This table lists the density, transverse speed of sound and shear modulus of 18 crystals that contain nickel, which I calculated with SevenNet-l3i5 in SevenNet 0.13.0.

```
crystal               density (g/cm³)  transverse speed of sound (km/s)  shear modulus (GPa)
MgNi2Si (P6_3/mmc)               5.28                              3.26                   56
Co2NiIrSi8 (R3m)                 6.06                              2.02                   25
Ni2PI (Pmn2_1)                   6.29                              1.70                   18
ZrHfCo2Ni2Si4 (C2/m)             7.53                              2.78                   58
RbIn6Ni4 (P-6m2)                 7.55                              1.51                   17
Y2NiPtSb2 (P-4m2)                8.17                              2.07                   35
CoNiCu (I4mm)                    9.00                              2.96                   79
MnCoNiPd (Pmmm)                  9.11                              2.67                   65
Co2NiAg (I4/mmm)                 9.32                              2.64                   65
Ni3AuSn4 (P2/m)                  9.35                              1.68                   26
NiRuGe2 (P4/mmm)                 9.52                              1.50                   21
MnCoNi3Pd3 (P-4m2)               9.75                              2.59                   66
Mn3Ni7PdPt (Pmmm)                9.98                              2.61                   68
CoNiPt2Ge4 (Pm)                 10.99                              1.78                   35
NiRu11 (Pmm2)                   11.74                              2.67                   84
Ni3Ir (Cu3Au type)              13.13                              2.70                   96
MnFeNi3Pt3 (P-4m2)              14.28                              2.25                   72
Ni4Ir5 (I4/mmm)                 16.85                              2.49                  104
```

Crystals with a higher density mostly have a higher shear modulus as well. CoNiPt2Ge4 has a higher density than CoNiCu (10.99 g/cm³ against 9.00 g/cm³), yet its shear modulus is lower (35 GPa against 79 GPa).

For the 3 crystals that contain silicon, the density averages 6.29 g/cm³, against 10.34 g/cm³ for the remaining ones. Of all the crystals here, Ni4Ir5 has the highest density (16.85 g/cm³) and MgNi2Si the lowest density (5.28 g/cm³). Co2NiAg and Ni3AuSn4 show how far apart the shear modulus can be at nearly equal density: 9.32 g/cm³ and 9.35 g/cm³ for the density, 65 GPa and 26 GPa for the shear modulus.